This data set contains 16 crystals of two elements. For each, tblite with GFN1-xTB provides the calculated volume per atom and bulk modulus.

| crystal | structure | volume per atom (Å³) | bulk modulus (GPa) |
|---|---|---|---|
| SiSn3 | Fmm2 | 32.1 | 57 |
| Si3Sn13 | P3m1 | 31.8 | 63 |
| SiSn | P-6m2 | 27.4 | 69 |
| SiSn | C2/m | 27.4 | 66 |
| SiSn | Pmma | 26.9 | 70 |
| Si3Sn | Fmm2 | 25.4 | 76 |
| Si5Sn | Cmc2_1 | 24.8 | 72 |
| SiGe11 | P3m1 | 24.1 | 70 |
| SiGe2 | Cmcm | 23.5 | 74 |
| MoSe3 | Cmcm | 23.4 | 40 |
| InP | NiAs type | 20.6 | 91 |
| ZrS2 | fluorite | 20.4 | 80 |
| Ge3C | P6_3mc | 18.6 | 93 |
| TaW6 | Fmmm | 17.0 | 283 |
| CoRu7 | Amm2 | 13.6 | 218 |
| RuO2 | Pa-3 | 9.7 | 184 |

The data show a tendency for the bulk modulus to fall as the volume per atom rises, so crystals with a larger volume per atom mostly show a lower bulk modulus. SiSn (Pmma) and MoSe3 run against this tendency: SiSn (Pmma) has the larger volume per atom (26.9 Å³ against 23.4 Å³), yet its bulk modulus is higher (70 GPa against 40 GPa).